Here are calculated values for 10 crystals of the CsCl type, covering mean nearest-neighbour distance and density, obtained with PET-OMat-S using UPET. The mean atomic mass given in the table is derived from the formula alone.

| crystal | mean nearest-neighbour distance (Å) | density (g/cm³) | mean atomic mass (u) |
|---|---|---|---|
| RbNa | 4.31 | 1.458 | 54 |
| NaSr | 3.90 | 2.013 | 55 |
| NaIn | 3.27 | 4.238 | 69 |
| CaTe | 3.40 | 4.600 | 84 |
| EuCu | 3.15 | 7.434 | 108 |
| CoB | 2.15 | 7.582 | 35 |
| LaTl | 3.45 | 8.976 | 172 |
| HfPd | 2.88 | 12.896 | 142 |
| TaAg | 2.85 | 13.434 | 144 |
| PtMo | 2.75 | 15.070 | 146 |

The density and the mean nearest-neighbour distance broadly run against each other here: where the first is higher, the second is usually smaller. This does not hold for LaTl and NaIn: the density of LaTl is higher (8.976 g/cm³ compared with 4.238 g/cm³), but its mean nearest-neighbour distance is larger, 3.45 Å against 3.27 Å. RbNa has the largest mean nearest-neighbour distance in the table at 4.31 Å, while CoB has the smallest at 2.15 Å. EuCu and CoB are close in density (7.434 g/cm³ compared with 7.582 g/cm³) while their mean nearest-neighbour distance values, 3.15 Å and 2.15 Å, are well apart.